Band gap and effective electron mass of crystals that contain oxygen

We calculated the band gap and effective electron mass of 9 crystals that contain oxygen at the mBJ level with VASP. The values are listed in the table below. All calculations used structures that had been relaxed beforehand with PBE. The mean atomic mass is fixed by the chemical formula and is therefore not a result of the calculations.

```
crystal     structure  mean atomic mass (u)  band gap (eV)  electron mass (mₑ)
Ba3Ti2PbO9       Amm2                    57          1.884                 0.5
Ag2CO3           C2/m                    46          2.411                 0.6
MgZnO2         Pmn2_1                    30          3.454                 0.4
La2SnPbO6         R-3                    70          3.479                 0.8
LaYMgO4          I4mm                    45          4.150                 1.2
ZrHf2SnO8        Cmmm                    58          4.290                 0.9
LaLuMgO4         I4mm                    57          4.318                 1.7
LaYSc2O6        P-3m1                    41          4.531                 1.2
Na2CO3           C2/m                    18          7.454                 3.8
```

The values of band gap span the interval between 1.884 eV, for Ba3Ti2PbO9, and 7.454 eV, for Na2CO3. In most cases, a crystal whose effective electron mass is larger also has a band gap that is larger. A comparison of Ba3Ti2PbO9 and MgZnO2 runs against this tendency. Ba3Ti2PbO9 has the larger effective electron mass of the two (0.5 mₑ against 0.4 mₑ), while its band gap (1.884 eV) is smaller than that of MgZnO2 (3.454 eV).